## Band gaps for crystals of two elements: calculated values

We computed band gaps with r2SCAN in VASP 6.6.1 for 18 crystals of two elements, and the table gives the results. Before these calculations, the crystal structures were relaxed with a different method, HSE06+D3. The mean atomic mass column is not a result of the calculations but follows from the formula.

| crystal | structure | mean atomic mass (u) | band gap (eV) |
|---|---|---|---|
| HgO | Pnma | 108.29 | 1.63 |
| HgO | C2/c | 108.29 | 1.66 |
| InSe | R3m | 96.90 | 0.88 |
| InBr3 | C2/m | 88.63 | 3.18 |
| MoSe2 | P6_3/mmc | 84.63 | 1.03 |
| WS2 | P6_3/mmc | 82.65 | 1.23 |
| WS2 | R3m | 82.65 | 1.28 |
| As2Se3 | C2/m | 77.35 | 0.73 |
| Al2Se5 | C2/m | 64.12 | 1.59 |
| SnS2 | P6_3mc | 60.94 | 1.75 |
| SiS2 | P2_1/c | 30.74 | 3.62 |
| CF4 | C2/c | 17.60 | 10.33 |
| N2O | Pnma | 14.67 | 6.45 |
| CO2 | Cmce | 14.67 | 7.22 |
| CO2 | Pa-3 | 14.67 | 7.44 |
| CO2 | Pnma | 14.67 | 7.26 |
| CO2 | Pbcn | 14.67 | 7.24 |
| CO2 | P4_2/mnm | 14.67 | 7.20 |

Looking at the band gap, CF4 sits at the top with 10.33 eV, while As2Se3 is at the bottom with 0.73 eV. For most of these crystals, a higher mean atomic mass goes along with a smaller band gap. The tendency does not hold for HgO (C2/c) and As2Se3. The mean atomic mass is 108.29 u for HgO (C2/c) and 77.35 u for As2Se3, while the band gap is 1.66 eV and 0.73 eV respectively, so the band gap of HgO (C2/c) is larger.